The density and mean nearest-neighbour distance below are computed values. We got them with PET-OMat-S+D3(BJ) in UPET, for 11 crystals of space group Pm. The mean atomic mass is here for reference. It's fixed by the formula, not computed.

| crystal | density (g/cm³) | mean atomic mass (u) | mean nearest-neighbour distance (Å) |
|---|---|---|---|
| AlGa3In4N8 | 6.3 | 50 | 1.999 |
| AlGa2BAs4 | 4.9 | 60 | 2.275 |
| GaIn5P6 | 4.7 | 69 | 2.484 |
| AlGaTeSe | 4.6 | 76 | 2.515 |
| Ga2In6Se5S3 | 5.1 | 82 | 2.524 |
| MgCdHg2SeS3 | 5.8 | 89 | 2.515 |
| Sb4SeS3I4 | 5.5 | 97 | 2.740 |
| Sb2As2Te5Se | 6.5 | 111 | 2.834 |
| Bi2Sb2Te2Se3S | 6.9 | 119 | 2.851 |
| Bi4Se5S | 7.5 | 126 | 2.864 |
| InBiSb6Te12 | 6.8 | 129 | 3.024 |

Put the mean nearest-neighbour distance next to the mean atomic mass. Mostly, when one goes up, so does the other. But look at Ga2In6Se5S3 and MgCdHg2SeS3. Ga2In6Se5S3 has the larger mean nearest-neighbour distance, 2.524 Å against 2.515 Å. Yet its mean atomic mass is lower: 82 u against 89 u. For the mean nearest-neighbour distance, the two ends are InBiSb6Te12 at 3.024 Å and AlGa3In4N8 at 1.999 Å.